**Computed volume per atom and Fermi velocity of crystals that contain palladium**

Below are 14 crystals that contain palladium. Their volume per atom and Fermi velocity come from PBEsol calculations carried out in VASP. The mean atomic mass is not a result of the calculations. It follows from the formula.

```
crystal     structure  mean atomic mass (u)  volume per atom (Å³)  mean Fermi velocity (×10⁵ m/s)
FeCoNiPd         P2/m                  70.0                11.820                            3.19
Fe2CoPd        I4/mmm                  69.3                12.020                            3.27
Fe2CoPd          R-3m                  69.3                12.130                            2.61
Mn2FePd        P4/mmm                  68.0                12.523                            2.79
CoNiPd2         P-6m2                  82.6                12.745                            2.56
FePd2Rh       Heusler                  92.9                13.934                            2.56
MnPd2Ge       Heusler                  85.1                14.332                            5.61
Mn2PdPt          C2/m                 102.8                14.442                            3.58
TiZnPd2        P4/mmm                  81.5                14.576                            2.76
ZrCu2Pd        P4/mmm                  81.2                14.742                            3.58
AgPd           P4/mmm                 107.1                15.493                            7.12
PdPtSnSb         P3m1                 135.5                20.089                            7.19
LaPd2          P6/mmm                 117.2                21.703                            4.16
PdTe      zinc blende                 117.0                26.253                            7.51
```

A mean Fermi velocity of 2.88 ×10⁵ m/s holds for the 5 crystals that contain iron, against 4.90 ×10⁵ m/s for the rest. Comparing any two crystals, the one with the higher Fermi velocity usually has the larger volume per atom too. The tendency does not hold for FeCoNiPd and FePd2Rh. Although FeCoNiPd has the higher Fermi velocity, 3.19 ×10⁵ m/s compared with 2.56 ×10⁵ m/s, its volume per atom of 11.820 Å³ is smaller than the 13.934 Å³ of FePd2Rh.